**Films with (001) faces compared by surface energy, electron affinity and mean nearest-neighbour distance**

For 9 films with (001) faces, the table gives the surface energy, electron affinity and mean nearest-neighbour distance that r2SCAN calculations in VASP yield.

```json
[
  {"crystal": "CsCl(001)", "crystal structure": "rock salt", "film": "3.5 Å", "surface energy (J/m²)": 0.121, "electron affinity (eV)": 0.7, "mean nearest-neighbour distance (Å)": 3.503},
  {"crystal": "NaI(001)", "crystal structure": "rock salt", "film": "12.8 Å", "surface energy (J/m²)": 0.128, "electron affinity (eV)": 1.7, "mean nearest-neighbour distance (Å)": 3.185},
  {"crystal": "SnTe(001)", "crystal structure": "rock salt", "film": "15.7 Å", "surface energy (J/m²)": 0.215, "electron affinity (eV)": 3.8, "mean nearest-neighbour distance (Å)": 3.043},
  {"crystal": "AgCl(001)", "crystal structure": "rock salt", "film": "21.8 Å", "surface energy (J/m²)": 0.226, "electron affinity (eV)": 4.2, "mean nearest-neighbour distance (Å)": 2.755},
  {"crystal": "GaAs(001)", "crystal structure": "Pa-3", "film": "3.5 Å", "surface energy (J/m²)": 0.331, "electron affinity (eV)": 3.8, "mean nearest-neighbour distance (Å)": 2.396},
  {"crystal": "BaCuO2(001)", "crystal structure": "Cmcm", "film": "8.0 Å", "surface energy (J/m²)": 0.646, "electron affinity (eV)": 2.9, "mean nearest-neighbour distance (Å)": 2.056},
  {"crystal": "MgF2(001)", "crystal structure": "rutile", "film": "7.5 Å", "surface energy (J/m²)": 1.209, "electron affinity (eV)": 1.3, "mean nearest-neighbour distance (Å)": 1.909},
  {"crystal": "TiO2(001)", "crystal structure": "Pbcn", "film": "9.8 Å", "surface energy (J/m²)": 1.308, "electron affinity (eV)": 4.4, "mean nearest-neighbour distance (Å)": 1.837},
  {"crystal": "Al4GeO8(001)", "crystal structure": "C2/m", "film": "7.6 Å", "surface energy (J/m²)": 1.584, "electron affinity (eV)": 4.3, "mean nearest-neighbour distance (Å)": 1.779}
]
```

Of all entries, Al4GeO8(001) has the highest surface energy, at 1.584 J/m², and CsCl(001) the lowest surface energy, at 0.121 J/m². Ranking by mean nearest-neighbour distance gives the ranking by surface energy in reverse, with no exceptions.